Here we have 11 elemental crystals. For each one the table gives the elastic constant C11, volume per atom, Poisson's ratio and transverse speed of sound. These are calculated values, from LDA runs in CP2K.

```
crystal	structure	C11 (GPa)	volume per atom (Å³)	Poisson's ratio	transverse speed of sound (km/s)
C	diamond	1108.9	5.518	0.07	12.34
Si	R-3	194.1	17.429	0.20	5.02
Si	I4/mmm	147.3	20.663	0.27	4.60
Fe	bcc	351.8	10.610	0.31	3.53
Ge	I4/mmm	113.1	23.129	0.26	2.72
As	Pm-3m	202.9	19.134	0.30	2.58
Sn	diamond	72.3	32.973	0.25	2.16
Te	P3_221	59.6	32.115	0.24	1.95
V	bcc	316.8	12.538	0.44	1.95
Ag	fcc	161.8	16.295	0.37	1.88
Sb	bcc	93.1	26.015	0.35	1.73
```

Which crystal has the highest transverse speed of sound? It is C, at 12.34 km/s. The lowest belongs to Sb, at 1.73 km/s. The Poisson's ratio and the transverse speed of sound tend to move in opposite directions in this table. A crystal with a higher Poisson's ratio will most often have a lower transverse speed of sound. A few may break the pattern. Here is a case that breaks the rule. Fe has a Poisson's ratio of 0.31, Te one of 0.24. So the Poisson's ratio is higher for Fe. Its transverse speed of sound is 3.53 km/s, though, and that is higher than 1.95 km/s for Te.